Data on longitudinal speed of sound and estimated Vickers hardness for crystals of four elements

Calculations with PET-OMAD-S in UPET 0.3.1 gave the longitudinal speed of sound and estimated Vickers hardness shown here for 10 crystals of four elements.

```
crystal            longitudinal speed of sound (km/s)  estimated Vickers hardness (GPa)
GaInSbAs (P3m1)                                   3.7                              3.22
AlIn2Sb2N (I-4m2)                                 4.1                              3.52
Al3GaInSb5 (Cm)                                   4.1                              3.90
AlGa3SbAs3 (Cm)                                   4.6                              5.27
In4AsPN2 (P-42m)                                  4.7                              5.58
Ga5InAs4P2 (Pm)                                   4.8                              5.44
InBSbP (R3m)                                      4.9                              6.43
AlIn2AsN2 (I-4m2)                                 5.0                              4.26
Al5Ga2As6P (Cm)                                   5.4                              5.61
AlGaInN3 (Cm)                                     6.9                             12.39
```

A higher longitudinal speed of sound mostly goes with a higher estimated Vickers hardness in this set. Against the trend, AlIn2AsN2, although its longitudinal speed of sound (5.0 km/s) is higher than that of In4AsPN2 (4.7 km/s), has an estimated Vickers hardness of 4.26 GPa, which is lower than the 5.58 GPa of In4AsPN2.